Below are the Debye temperature and mean nearest-neighbour distance of 10 crystals that contain nickel. All values were calculated with MACE-MPA-0 in MACE.

| crystal | structure | elastic Debye temperature (K) | mean nearest-neighbour distance (Å) |
|---|---|---|---|
| LuNiBi | half-Heusler | 248.7 | 2.773 |
| Ni2SnBi | P-3m1 | 261.0 | 2.624 |
| Ni3PtSi4Ge4 | I4/mmm | 302.5 | 2.419 |
| MnFeNiPt | Cmmm | 352.0 | 2.572 |
| MnCo2Ni2Pt2Ru | P4/mmm | 402.9 | 2.556 |
| Fe5Ni4Pt | Pmmm | 422.9 | 2.493 |
| Fe3Ni5 | Pm | 446.2 | 2.498 |
| GaNi7P2 | I4/mmm | 451.4 | 2.301 |
| Co2NiRh | Pmm2 | 466.2 | 2.517 |
| NiPdRu2Si4 | Pm | 480.4 | 2.399 |

At the top of the range in mean nearest-neighbour distance stood LuNiBi with 2.773 Å, and at the bottom GaNi7P2 with 2.301 Å. On the whole, the mean nearest-neighbour distance fell as the Debye temperature rose, though not in every case. Co2NiRh and Ni3PtSi4Ge4 went against this. Co2NiRh had the higher Debye temperature, 466.2 K against 302.5 K, but its mean nearest-neighbour distance, 2.517 Å, was larger than the 2.419 Å of Ni3PtSi4Ge4.

Whether all of these crystals can be made was not settled by the calculations, and some are known only on paper.